Crystals that contain scandium and their minimum direct gaps

We consider 8 crystals that contain scandium. Their minimum direct gaps were calculated with PySCF at the LDA level and are listed below. All structures were first relaxed with r2SCAN+rVV10, and the calculations were then performed on them. The mean atomic mass is not a result of the calculations. It follows directly from the chemical formula.

| crystal | structure | mean atomic mass (u) | minimum direct gap (eV) |
|---|---|---|---|
| ScNbPb2O6 | Pmm2 | 65 | 2.328 |
| ScPbPBr2 | P-6m2 | 89 | 0.967 |
| ScGeBi3S7 | P3m1 | 81 | 0.886 |
| ScPbAsBr2 | P-6m2 | 97 | 0.859 |
| ScGeBi3Te7 | P3m1 | 136 | 0.792 |
| ScGeBi3Se7 | P3m1 | 108 | 0.631 |
| ScPbSbBr2 | P-6m2 | 107 | 0.586 |
| ScGe2SbTe5 | P3m1 | 106 | 0.432 |

The minimum direct gap is largest for ScNbPb2O6, at 2.328 eV, and smallest for ScGe2SbTe5, at 0.432 eV. On the whole, the crystals with the larger minimum direct gap are those with the lower mean atomic mass.

An exception is ScGeBi3Te7. Its minimum direct gap of 0.792 eV exceeds the 0.432 eV of ScGe2SbTe5, but its mean atomic mass, 136 u, is higher than that of ScGe2SbTe5, 106 u. Consider the series ScPbPBr2 0.967 eV, ScPbAsBr2 0.859 eV, ScPbSbBr2 0.586 eV. Only one element differs from step to step, each time the next one down its group, and the minimum direct gap becomes smaller at each step. Averaged over the 4 crystals that contain lead, the minimum direct gap is 1.185 eV. For the remaining crystals the mean is 0.685 eV.